The table lists substitution energy, distance to the site's neighbours and change in volume per atom for 9 point defects in crystals that contain oxygen. All values are calculated with MACE-MPA-0+D3(BJ) in MACE 0.3.16.

```
crystal  crystal structure                      defect  substitution energy (eV)  mean distance to neighbours (Å)  change in volume (%)
MgGa2O4             spinel  In-doped, cell of 28 atoms                      3.46                             2.06                 2.813
HfSnO4               P-3m1  Cl-doped, cell of 24 atoms                      1.52                             2.62                 4.465
MgSiO3                Cmcm   B-doped, cell of 60 atoms                      3.97                             1.96                 1.164
ZnBeO2                P3m1  Cd-doped, cell of 36 atoms                      1.77                             2.12                 2.179
ZrSiO4            I4_1/amd   H-doped, cell of 36 atoms                      3.89                             1.50                -0.253
ZnO            zinc blende   H-doped, cell of 32 atoms                      3.76                             1.95                -0.751
ZrTi3O8                 Cm  Cl-doped, cell of 36 atoms                      2.56                             2.52                 2.842
ZrO2                P2_1/c  Au-doped, cell of 24 atoms                     12.02                             2.25                 1.500
K2ZrO3                Pnma  Ba-doped, cell of 24 atoms                     -0.59                             2.77                 0.873
```

Crystals with a higher substitution energy mostly have a smaller distance to the site's neighbours. For Au-doped ZrO2 the substitution energy is higher than for H-doped ZnO (12.02 eV, 3.76 eV), but the distance to the site's neighbours is larger (2.25 Å, 1.95 Å). Au-doped ZrO2 tops the table in substitution energy with 12.02 eV, and Ba-doped K2ZrO3 comes last with -0.59 eV. Each defect is neutral, and its energy counts atoms as exchanged with the pure elements.